Calculated transverse speed of sound, elastic constant C11, longitudinal speed of sound and minimum optical phonon frequency for 17 crystals that contain nickel are tabulated here. Method: PET-OMAD-S, program: UPET.

| crystal | structure | transverse speed of sound (km/s) | C11 (GPa) | longitudinal speed of sound (km/s) | min. optical phonon at Γ (cm⁻¹) |
|---|---|---|---|---|---|
| Ni3Si | Cu3Au type | 3.6 | 347.24 | 6.85 | 205.3 |
| ScNi2Si2 | I4/mmm | 3.2 | 209.06 | 6.44 | 165.4 |
| TiAlNi2 | Heusler | 3.2 | 210.63 | 6.23 | 114.6 |
| MgNi3B | Pm-3m | 3.1 | 331.57 | 6.16 | 81.2 |
| TiNiRuSi2 | I-4m2 | 3.1 | 221.17 | 6.41 | 131.2 |
| LaNi2P2 | I4/mmm | 3.1 | 251.29 | 5.44 | 78.2 |
| TiNiSn | half-Heusler | 3.0 | 229.03 | 5.41 | 225.7 |
| AlNiCu | P3m1 | 3.0 | 229.73 | 5.71 | 114.4 |
| YNiSb | half-Heusler | 2.8 | 196.94 | 4.90 | 168.1 |
| NiPtRu2 | P-6m2 | 2.8 | 448.58 | 5.46 | 101.5 |
| InNi3N | Pm-3m | 2.8 | 302.34 | 5.61 | 126.5 |
| LaNi2B2C | I4/mmm | 2.7 | 255.96 | 5.74 | 105.0 |
| ZrAlNi2 | Heusler | 2.3 | 203.02 | 5.34 | 100.7 |
| NiTe | NiAs type | 2.1 | 161.54 | 4.25 | 108.0 |
| Ni3Pb2O2 | R-3m | 1.9 | 129.76 | 3.48 | 62.9 |
| La2ZnNiSe6 | R-3 | 1.6 | 108.63 | 3.70 | 52.4 |
| TlNi2S2 | I4/mmm | 1.3 | 88.55 | 3.13 | 35.7 |

In most cases a higher elastic constant C11 comes with a higher longitudinal speed of sound. Not every pair follows this. For NiPtRu2 the elastic constant C11 is 448.58 GPa, for ScNi2Si2 it is 209.06 GPa, yet the longitudinal speed of sound of NiPtRu2, at 5.46 km/s, is lower than the 6.44 km/s of ScNi2Si2.

InNi3N against TiNiRuSi2 breaks the tendency too. The elastic constant C11 of InNi3N is higher (302.34 GPa vs. 221.17 GPa), but its longitudinal speed of sound, 5.61 km/s, is lower than the 6.41 km/s of TiNiRuSi2. The elastic constant C11 spans 88.55 GPa (TlNi2S2) to 448.58 GPa (NiPtRu2).

Calculations like these leave open whether each crystal can be made. A few have never existed outside of paper.